Crystals of space group Cmme compared by density and volume per atom

These 15 crystals of space group Cmme are listed with their density and volume per atom, which we calculated with SevenNet-l3i5 in SevenNet 0.13.0. The formula alone gives the mean atomic mass. It does not depend on the calculations.

```
crystal,mean atomic mass (u),density (g/cm³),volume per atom (Å³)
NaAuO,79,6.66,19.616
NbW,138,13.42,17.127
Ba2ClOF,69,4.24,27.001
InAuO,109,9.43,19.247
LiCuO,29,3.77,12.705
Pb2ClOF,97,7.29,22.099
Mg2ZnSiO5,25,3.78,10.835
TaCoIrSi2,98,11.70,13.854
Al2CuIr,77,9.47,13.580
CuW,124,14.57,14.098
Li3InS2,33,2.12,26.053
TiCoIrSi2,71,8.42,14.006
HfCoIrSi2,97,11.16,14.457
NaAuSe,100,4.94,33.472
Cd2ClOF,59,4.07,24.077
```

Looking at density, the range runs from 2.12 g/cm³ for Li3InS2 up to 14.57 g/cm³ for CuW. As the density goes up, the mean atomic mass mostly goes up with it.

Take Al2CuIr and NaAuSe: the density is higher for Al2CuIr (9.47 g/cm³ against 4.94 g/cm³), but the mean atomic mass is lower (77 u against 100 u). The volume per atom decides it here. For NaAuSe it is 33.472 Å³, for Al2CuIr only 13.580 Å³. Since density is the mean atomic mass divided by that volume, NaAuSe ends up less dense even though its atoms are heavier. Split the table: the 7 crystals that contain oxygen average 5.61 g/cm³ in density, the remaining ones 9.47 g/cm³.